## Results for crystals of 5 elements: effective hole mass, mean nearest-neighbour distance, effective electron mass and density

The table lists the effective hole mass, mean nearest-neighbour distance, effective electron mass and density of 12 crystals of 5 elements, which I calculated with PBEsol in GPAW.

| crystal | structure | hole mass (mₑ) | mean nearest-neighbour distance (Å) | electron mass (mₑ) | density (g/cm³) |
|---|---|---|---|---|---|
| MgCd3Te2SeS | Pmm2 | 0.520 | 2.6187 | 0.098 | 5.13 |
| Zn3Al3SbAs2Se3 | Cm | 0.233 | 2.4510 | 0.106 | 4.60 |
| ZnHgSiSe2S2 | P-4 | 0.578 | 2.2929 | 0.174 | 5.38 |
| Zn3Al3As2PS3 | Cm | 0.299 | 2.3428 | 0.176 | 3.71 |
| Mg2ZnCdSeS3 | Cm | 0.480 | 2.4050 | 0.188 | 3.63 |
| ZnCdSiGeO6 | Pc | 1.720 | 1.8816 | 0.246 | 6.65 |
| Zn3SiGe2C3S3 | P31c | 0.499 | 2.0496 | 0.343 | 4.76 |
| Zn3Be3Te2Se3S | P31m | 0.376 | 2.2985 | 0.446 | 4.98 |
| MgCdSi2As2P2 | C2 | 0.269 | 2.3586 | 0.447 | 3.80 |
| Rb2K2AlGa3H16 | Fmmm | 0.376 | 1.9069 | 0.565 | 2.87 |
| SrTaPbBiO6 | Amm2 | 0.623 | 2.0734 | 0.610 | 7.84 |
| TiSi2Ge4SnO16 | Pmm2 | 1.384 | 1.8485 | 1.095 | 5.58 |

As a tendency, I see a higher density in the crystals whose effective hole mass is larger. An exception to this tendency: Rb2K2AlGa3H16 has an effective hole mass of 0.376 mₑ, above the 0.233 mₑ of Zn3Al3SbAs2Se3, but its density (2.87 g/cm³) is lower than that of Zn3Al3SbAs2Se3 (4.60 g/cm³). At the top of the range in density is SrTaPbBiO6 with 7.84 g/cm³, at the bottom Rb2K2AlGa3H16 with 2.87 g/cm³. The mean density is 6.69 g/cm³ for the 3 crystals that contain oxygen and 4.32 g/cm³ for the remaining ones.